Listed below are the Fermi velocity and density of states near the Fermi level of 15 crystals of space group R3m that contain phosphorus, each computed at the PBE level with VASP.

| crystal | mean Fermi velocity (×10⁵ m/s) | DOS within 0.2 eV of the Fermi level (states/eV per atom) |
|---|---|---|
| MgRuP2 | 3.35 | 0.874 |
| Ga2BiP | 4.45 | 0.170 |
| Cu2PBr | 4.27 | 0.520 |
| VWPC | 3.42 | 0.526 |
| LuAuPF | 3.29 | 0.289 |
| CdGeSbP | 3.58 | 0.520 |
| SnPbAsP | 6.81 | 0.457 |
| CdRuBiP | 5.00 | 0.567 |
| MgRuBiP | 4.76 | 0.604 |
| ZnRuBiP | 5.80 | 0.531 |
| HgRuBiP | 4.78 | 0.606 |
| CdRuSbP | 6.29 | 0.528 |
| LuYBiP | 5.78 | 0.268 |
| ZnRuP2 | 3.68 | 0.736 |
| MgRhP2 | 4.85 | 0.535 |

A comparison of the density of states near the Fermi level with the Fermi velocity revealed no systematic connection for these crystals. A similar density of states near the Fermi level did not imply a similar Fermi velocity: CdRuSbP (0.528 states/eV per atom) and MgRhP2 (0.535 states/eV per atom) had values of Fermi velocity of 6.29 ×10⁵ m/s and 4.85 ×10⁵ m/s, respectively. Replacing one element by the next one down its group increased the density of states near the Fermi level at every step: ZnRuBiP 0.531 states/eV per atom, CdRuBiP 0.567 states/eV per atom, HgRuBiP 0.606 states/eV per atom.